**How crystals that contain carbon compare: density and volume per atom**

Here are 12 crystals that contain carbon with their density and volume per atom. None of these numbers were measured. They come from LDA calculations run in GPAW.

| crystal | density (g/cm³) | volume per atom (Å³) |
|---|---|---|
| WBC (P-6m2) | 13.0 | 8.782 |
| WMoSi2C4 (P3m1) | 7.1 | 11.278 |
| WSiC2 (P6_3mc) | 8.7 | 11.304 |
| TaNbC2 (P-6) | 10.6 | 11.641 |
| Mo2C (Pbcn) | 9.5 | 11.926 |
| Hf3Ti2SiC6 (P31m) | 7.9 | 12.764 |
| TiAlWC (P-3m1) | 8.7 | 12.956 |
| HfC (P6_3mc) | 11.4 | 13.890 |
| Ti3SnC (Pm-3m) | 6.3 | 14.384 |
| Na2PtC2 (P-3m1) | 5.1 | 17.195 |
| BaCN2 (R-3m) | 3.8 | 19.387 |
| Sn5C (P3m1) | 6.2 | 27.142 |

The volume per atom ranges from 8.782 Å³ for WBC up to 27.142 Å³ for Sn5C. In most cases, the crystal with the higher density has the smaller volume per atom. The tendency does not hold for HfC and WMoSi2C4. With 11.4 g/cm³ against 7.1 g/cm³, HfC has the higher density, but with 13.890 Å³ against 11.278 Å³, its volume per atom is larger. The atoms of HfC take up more room than those of WMoSi2C4. Yet HfC is the denser of the two. The reason is mass. The atoms of HfC weigh 95.3 u on average, against 48.0 u for WMoSi2C4. These are calculated results. They do not show whether all of the crystals can be made, and some of them exist only on paper.